Calculated values of outward shift of the neighbours, defect formation energy and maximum shift of a host atom are given for 17 point defects in crystals that contain germanium. All calculations were carried out in the unnamed code at the PBEsol level.

| crystal | crystal structure | defect | mean outward shift of neighbours (Å) | defect formation energy (eV) | max. shift of a host atom (Å) |
|---|---|---|---|---|---|
| CaMgSi2Ge2 | R3m | Ge-on-Si antisite (site 1 of 2), cell of 24 atoms | 0.027 | -0.130 | 0.070 |
| Si2Ge3Sn | P3m1 | Sn-on-Ge antisite (site 1 of 6), cell of 48 atoms | 0.117 | 0.224 | 0.150 |
| SiGe2Sn | P-4m2 | Sn-on-Ge antisite, cell of 32 atoms | 0.133 | 0.253 | 0.135 |
| Si4Ge3C | P-42m | Ge-on-Si antisite, −3% biaxial strain in the (001) plane, cell of 32 atoms | 0.057 | 0.275 | 0.069 |
| GeSb2Te4 | R-3m | Te vacancy (next to 3 Sb and 3 Te), cell of 27 atoms | -0.132 | 0.687 | 0.468 |
| CdGeAs2 | I-42d | As-on-Ge antisite, cell of 32 atoms | 0.059 | 0.979 | 0.059 |
| IrGeP | Pmn2_1 | Ge-on-P antisite, cell of 24 atoms | 0.089 | 1.105 | 0.110 |
| Fe6Ge2B | P-62m | Fe-on-Ge antisite, cell of 27 atoms | 0.006 | 1.353 | 0.199 |
| Ti2SiGe | P2/m | Si-on-Ti antisite, +1.5% biaxial strain in the (001) plane, cell of 24 atoms | 0.014 | 1.470 | 0.338 |
| Ag2GeO3 | Pmmn | O vacancy (next to 1 Ge), cell of 23 atoms | -0.261 | 1.520 | 0.775 |
| Ru4Si3Ge | R3 | Ru vacancy (next to 1 Ge, 6 Ru and 6 Si), cell of 31 atoms | -0.058 | 1.571 | 0.193 |
| ZnCu2GeTe4 | I-4 | Ge-on-Zn antisite, +0.8% biaxial strain in the (001) plane, cell of 40 atoms | 0.148 | 1.578 | 0.150 |
| Ge2TeS | Pm | S vacancy, cell of 31 atoms | -0.847 | 1.857 | 2.523 |
| SiGe4 | I-4m2 | Ge vacancy (site 2 of 5), cell of 49 atoms | -0.445 | 2.912 | 0.570 |
| VW4Si7Ge3 | Cm | W vacancy (site 3 of 4), cell of 29 atoms | -0.066 | 3.200 | 0.168 |
| GeSn3O8 | P2/m | Sn vacancy (site 1 of 2), cell of 47 atoms | 0.038 | 12.544 | 0.084 |
| Si3GeO8 | P2/m | Si vacancy (site 2 of 2), cell of 47 atoms | 0.134 | 14.332 | 0.168 |

An inverse relation between outward shift of the neighbours and maximum shift of a host atom is observed: a larger outward shift of the neighbours mostly goes with a smaller maximum shift of a host atom. A counterexample is the Si vacancy in Si3GeO8, whose outward shift of the neighbours (0.134 Å) is larger than that of the Ge-on-Si antisite in CaMgSi2Ge2 (0.027 Å) but whose maximum shift of a host atom (0.168 Å) is larger than the value for the Ge-on-Si antisite in CaMgSi2Ge2 (0.070 Å). The defect energies are for neutral defects, with atoms exchanged with the pure elements.